**Ionisation energy, electron affinity and minimum direct gap for films with (111) faces that contain fluorine**

Calculated ionisation energy, electron affinity and minimum direct gap for 11 films with (111) faces that contain fluorine are given in the table. The calculations used HSE06@PBE as implemented in GPAW 26.7.0. Structural relaxation was carried out separately, with PBE, prior to these calculations.

\begin{tabular}{lrrrrr}
\hline
crystal & crystal structure & film & ionisation energy (eV) & electron affinity (eV) & minimum direct gap (eV) \\
\hline
Si4F(111) & – & 13 Å, H-capped, F at the surface & 6.94 & 5.445 & 2.2 \\
Cd3Cl2F4(111) & – & 10 Å, Cl at the surface & 9.16 & 5.029 & 4.1 \\
Cd3Br2F4(111) & – & 10 Å, Br at the surface & 7.93 & 4.817 & 3.1 \\
CdF2(111) & fluorite & 6.3 Å & 9.96 & 4.774 & 5.5 \\
Ca2BrF3(111) & – & 13 Å, Br at the surface & 8.34 & 2.931 & 5.4 \\
Ca2ClF3(111) & – & 13 Å, Cl at the surface & 9.60 & 2.783 & 6.8 \\
PbF2(111) & fluorite & 10.4 Å & 7.90 & 2.262 & 5.7 \\
CaF2(111) & fluorite & 15.9 Å & 9.86 & 1.167 & 8.9 \\
SrF2(111) & fluorite & 10.2 Å & 9.47 & 1.156 & 8.4 \\
Ca2HF3(111) & – & 13 Å, H at the surface & 6.81 & 1.131 & 6.4 \\
BaF2(111) & fluorite & 18.0 Å & 9.00 & 0.921 & 8.1 \\
\hline
\end{tabular}

At the upper end of the minimum direct gap values is CaF2(111) with 8.9 eV. At the lower end is Si4F(111) with 2.2 eV. There is a general tendency for the minimum direct gap to be smaller in crystals whose electron affinity is larger, with some departures. An exception is CaF2(111): its electron affinity (1.167 eV) is larger than that of Ca2HF3(111) (1.131 eV), yet its minimum direct gap (8.9 eV) is larger than that of Ca2HF3(111) (6.4 eV). Of the crystals listed, 3 contain cadmium. Their mean minimum direct gap is 4.2 eV, while the others have a mean of 6.5 eV.